Listed below are the density and elastic constant C11 of 13 crystals of three elements. None of the values is taken from experiment: each was calculated with PBEsol, with VASP used for the runs.

\begin{tabular}{lrr}
\hline
crystal & density (g/cm³) & C11 (GPa) \\
\hline
HfGe5N8 (R-3m) & 7.3 & 437.3 \\
Lu3MgO (Pm-3m) & 9.3 & 149.9 \\
NbCo2Ru (P4/mmm) & 10.4 & 388.6 \\
Y3SnC (Pm-3m) & 5.8 & 195.9 \\
Sc3AlO (Pm-3m) & 3.6 & 202.4 \\
Mg2GeO4 (I-42d) & 3.6 & 95.7 \\
SrAs2O6 (P-31m) & 4.9 & 277.4 \\
NaInTe2 (R-3m) & 5.5 & 63.0 \\
ScNiAs (half-Heusler) & 6.2 & 222.0 \\
FePt2Mo (P4/mmm) & 15.9 & 524.0 \\
Cs3RbI4 (Im-3m) & 4.6 & 25.8 \\
BaAlGa (P-6m2) & 4.5 & 82.9 \\
LuTiN2 (P4/mmm) & 9.4 & 459.3 \\
\hline
\end{tabular}

The density and the elastic constant C11 are seen to rise together in most cases, so that crystals with a higher density tend to show a higher elastic constant C11. An exception to this is found in NaInTe2 and Sc3AlO. The density of NaInTe2 is higher (5.5 g/cm³ against 3.6 g/cm³), yet its elastic constant C11 is lower, at 63.0 GPa compared with 202.4 GPa.